# Calculated density of states near the Fermi level, work function and mean nearest-neighbour distance for a set of films with (11-20) faces

The density of states near the Fermi level, work function and mean nearest-neighbour distance of 9 films with (11-20) faces were determined by PBEsol calculations in VASP and are presented below.

```
crystal            crystal structure   film  DOS within 0.2 eV of the Fermi level (states/eV per atom)  work function (eV)  mean nearest-neighbour distance (Å)
NiPt(11-20)                     R-3m  9.4 Å                                                      1.597                4.96                                2.528
TaNbC2(11-20)                   R-3m  9.4 Å                                                      0.388                4.00                                2.157
AuPd2Sn2(11-20)                 P3m1  6.7 Å                                                      0.430                4.55                                2.683
Ni2Pt2SiGe(11-20)               P3m1  3.9 Å                                                      0.678                5.05                                2.325
Hf2TiCN2(11-20)                 P3m1  9.5 Å                                                      0.393                3.31                                2.129
TaAlSiC(11-20)                   R3m  7.6 Å                                                      0.228                4.14                                2.134
Nb2C(11-20)                CdI2 type  7.8 Å                                                      0.619                3.44                                2.108
AlCo2Si2(11-20)                P-3m1  7.8 Å                                                      0.544                4.91                                2.276
ZrTiN2(11-20)                   R-3m  4.7 Å                                                      0.534                3.09                                2.102
```

The work function ranges from 3.09 eV for ZrTiN2(11-20) to 5.05 eV for Ni2Pt2SiGe(11-20). Crystals with a larger mean nearest-neighbour distance tend to have a larger work function. One departure from the trend concerns AuPd2Sn2(11-20) and Ni2Pt2SiGe(11-20): the mean nearest-neighbour distance of AuPd2Sn2(11-20) is larger (2.683 Å versus 2.325 Å), yet its work function (4.55 eV) is smaller than that of Ni2Pt2SiGe(11-20) (5.05 eV). The mean nearest-neighbour distance of Hf2TiCN2(11-20) (2.129 Å) is close to that of TaAlSiC(11-20) (2.134 Å), whereas their work function values, 3.31 eV and 4.14 eV, are distinctly different. For the 3 entries that contain silicon, the mean work function amounts to 4.70 eV, as against 3.89 eV for the rest.